The maximum shift of a host atom, defect formation energy, maximum atomic spin moment and outward shift of the neighbours given here for 11 point defects in crystals that contain sulfur come from PBEsol calculations in the unnamed code.

| crystal | crystal structure | defect | max. shift of a host atom (Å) | defect formation energy (eV) | max. spin moment of an atom (μB) | mean outward shift of neighbours (Å) |
|---|---|---|---|---|---|---|
| Al2H2SO3 | – | Al vacancy (4-fold site), sheet, cell of 31 atoms | 0.52 | 6.447 | 0.1 | 0.13 |
| NbCu3S4 | P-43m | Nb vacancy, cell of 31 atoms | 0.15 | 5.844 | 0.1 | −0.15 |
| AlGaS3 | R3c | S-on-Al antisite, cell of 40 atoms | 0.22 | 4.957 | 0.2 | 0.07 |
| NbIr2BiS8 | – | Ir vacancy (site 2 of 2), sheet, cell of 35 atoms | 0.62 | 3.904 | 0.1 | 0.12 |
| Nb4VS8 | P6_3/mmc | S vacancy (4-fold site), cell of 25 atoms | 0.05 | 3.881 | 1.5 | 0.00 |
| AlGaAg2S4 | I-4 | Ag-on-S antisite, cell of 32 atoms | 0.67 | 3.584 | 0.1 | 0.24 |
| GaMo4S8 | F-43m | Mo vacancy, cell of 25 atoms | 0.18 | 2.927 | 0.0 | −0.05 |
| Co3Sn2S2 | R-3m | S-on-Co antisite, cell of 28 atoms | 0.55 | 2.845 | 0.4 | 0.48 |
| GaMo4Se4S4 | Cm | Mo vacancy (next to 3 Mo, 3 S and 3 Se), cell of 25 atoms | 0.26 | 2.610 | 0.2 | −0.05 |
| NaCrS2 | R-3m | Na vacancy, cell of 27 atoms | 0.08 | 2.070 | 2.6 | 0.01 |
| Nb3CrS6 | P6_322 | Cr vacancy, cell of 39 atoms | 0.06 | 1.439 | 2.4 | 0.03 |

The outward shift of the neighbours ranges from −0.15 Å for the Nb vacancy in NbCu3S4 to 0.48 Å for the S-on-Co antisite in Co3Sn2S2. The maximum shift of a host atom mostly follows the outward shift of the neighbours, being larger in crystals whose outward shift of the neighbours is larger.

The Cr vacancy in Nb3CrS6 is an exception: its outward shift of the neighbours is larger than that of the Mo vacancy in GaMo4Se4S4 (0.03 Å against −0.05 Å), yet its maximum shift of a host atom is smaller (0.06 Å against 0.26 Å). The same reversal holds for the S vacancy in Nb4VS8 relative to the Nb vacancy in NbCu3S4: a larger outward shift of the neighbours (0.00 Å against −0.15 Å) together with a smaller maximum shift of a host atom (0.05 Å against 0.15 Å). The energies given are for neutral defects, taking the pure elements as the source and sink of exchanged atoms.